Listed below are 17 crystals of four elements together with their volume per atom, shear modulus and Poisson's ratio. These quantities were computed with SevenNet-0, and the calculations were run in SevenNet. The column for mean atomic mass is derived from the composition of each crystal rather than from the calculations.

```
crystal	structure	volume per atom (Å³)	shear modulus (GPa)	mean atomic mass (u)	Poisson's ratio
TaBi2SbO8	Cm	14.16	48.0	70.72	0.251
LiTa2AgO6	Cmmm	12.13	81.1	57.27	0.276
Li8TiGeO8	Amm2	10.14	40.9	16.89	0.276
Zr4Hf2C3N3	C2/m	12.55	126.1	66.66	0.277
BaHfAl2O6	P4/mmm	10.77	93.5	46.58	0.302
GaIn4As4P	Imm2	27.64	20.3	85.97	0.310
ZnAl4CdO8	F-43m	10.33	67.4	29.55	0.335
Sc3GaInN5	R3m	11.37	68.1	38.94	0.338
Cs2YTa2O8	P4/mmm	17.89	19.9	64.97	0.340
Zn2AlCuTe4	Aem2	28.80	16.5	91.46	0.343
La2ScGaO6	P-6m2	14.86	46.9	48.85	0.350
SrCaPt3O8	R3m	14.19	38.9	64.69	0.357
La2AlBiO6	R-3	14.25	32.5	60.98	0.381
CaTiO2F2	R3m	11.52	28.6	26.32	0.395
CoPt3Si3Ge	Pm	14.80	32.5	100.13	0.407
Nb8Ni2SiSn	P422	17.03	35.5	83.95	0.414
Cu3Ag6Pd3Sn4	Cm	17.32	16.7	102.00	0.418
```

- A higher shear modulus is, for the most part, accompanied by a smaller volume per atom.
- Zr4Hf2C3N3 and Li8TiGeO8 do not follow the tendency. The shear modulus is 126.1 GPa for Zr4Hf2C3N3 and 40.9 GPa for Li8TiGeO8, so higher for Zr4Hf2C3N3, while the volume per atom of Zr4Hf2C3N3 (12.55 Å³) is larger than that of Li8TiGeO8 (10.14 Å³).
- The values of the shear modulus span the interval between 16.5 GPa, found for Zn2AlCuTe4, and 126.1 GPa, found for Zr4Hf2C3N3.
- With shear moduli of 16.5 GPa and 16.7 GPa, Zn2AlCuTe4 and Cu3Ag6Pd3Sn4 are nearly alike in this respect. Their volumes per atom, however, are 28.80 Å³ and 17.32 Å³ respectively.